Table of calculated band gaps: crystals that contain hydrogen

For 11 crystals that contain hydrogen, the band gaps were calculated with PBE+D3(BJ), using GPAW 26.7.0. The results are given in the table below. The mean atomic mass column follows from the chemical formula and does not depend on the calculations.

```
crystal    structure  band gap (eV)  mean atomic mass (u)
Ba2CdSnH8       P4mm           0.00                    43
AuBiH4          Cmmm           0.00                    68
CaYH2N         P-6m2           0.00                    29
VAsH            P3m1           0.00                    42
La2HSe2I        Pmm2           0.19                    94
InAgH4O4        P2/m           0.41                    29
CaScH2N        P-6m2           0.60                    20
CaHBr         P4/nmm           3.85                    40
Mg2H2O3        P-3m1           4.13                    14
SnH4            Pban           4.68                    25
AsH4F         P6_3mc           4.89                    16
```

The band gap and the mean atomic mass mostly move in opposite directions. A crystal with a larger band gap usually has a lower mean atomic mass. Comparing La2HSe2I with CaYH2N shows an exception. The band gap of La2HSe2I is larger (0.19 eV against 0.00 eV), while its mean atomic mass is higher (94 u against 29 u).